Calculations with PBEsol in VASP gave Young's modulus, volume per atom and electronic permittivity for 6 crystals of three elements, as tabulated below.

```
crystal,structure,Young's modulus (GPa),volume per atom (Å³),electronic relative permittivity
LaTlSe2,R-3m,53.7,30.79,8.1
KSbF6,Fm-3m,14.8,23.15,1.7
SrPb3F8,Pm-3m,70.6,16.79,3.1
RbNa3F4,Pm-3m,55.0,15.93,2.0
MgGeO3,R32,260.6,9.69,3.8
Si3GeO8,C2/m,460.4,8.24,3.7
```

Crystals with a higher Young's modulus mostly have a smaller volume per atom. LaTlSe2 and KSbF6 run against this tendency. LaTlSe2 has the higher Young's modulus, 53.7 GPa against 14.8 GPa, yet its volume per atom is larger: 30.79 Å³ against 23.15 Å³.